We ran PBEsol calculations in the unnamed code on 15 crystals that contain lithium, and what you see in the table are the resulting electron mean free path at 300 K, volume per atom and electron–phonon coupling constant.

\begin{tabular}{lrrrr}
\hline
crystal & structure & electron mean free path at 300 K (nm) & volume per atom (Å³) & electron–phonon coupling λ \\
\hline
Li2PdH2 & I4/mmm & 34 & 9.57 & 0.160 \\
LiAg & I4\_1/amd & 18 & 15.54 & 0.254 \\
LiMg & P4/mmm & 16 & 19.88 & 0.311 \\
Li3In2 & R-3m & 15 & 18.42 & 0.314 \\
SrLi & CsCl type & 10 & 36.62 & 0.321 \\
LiPd7 & Fm-3m & 7 & 14.24 & 0.325 \\
Li3Ga2 & R-3m & 13 & 14.65 & 0.345 \\
LiAl3 & Cu3Au type & 18 & 16.02 & 0.374 \\
Li3Zn2 & R-3m & 8 & 14.60 & 0.505 \\
Li2YB2C & I4/mmm & 6 & 12.53 & 0.518 \\
Li5Cd2 & R-3m & 7 & 17.69 & 0.571 \\
LiZr & CsCl type & 3 & 18.32 & 0.595 \\
Li5Zn2 & R-3m & 5 & 15.55 & 0.679 \\
LiTiS2 & P-3m1 & 2 & 15.25 & 0.698 \\
LiInSn & half-Heusler & 6 & 22.21 & 0.898 \\
\hline
\end{tabular}

Among these crystals, LiInSn has the largest electron–phonon coupling constant, 0.898, while Li2PdH2 has the smallest, 0.160. Now compare electron mean free path at 300 K with electron–phonon coupling constant: crystals with a longer electron mean free path at 300 K mostly have a smaller electron–phonon coupling constant. Against the trend, LiAl3 has a longer electron mean free path at 300 K than SrLi, 18 nm against 10 nm, and an electron–phonon coupling constant that is larger, 0.374 against 0.321.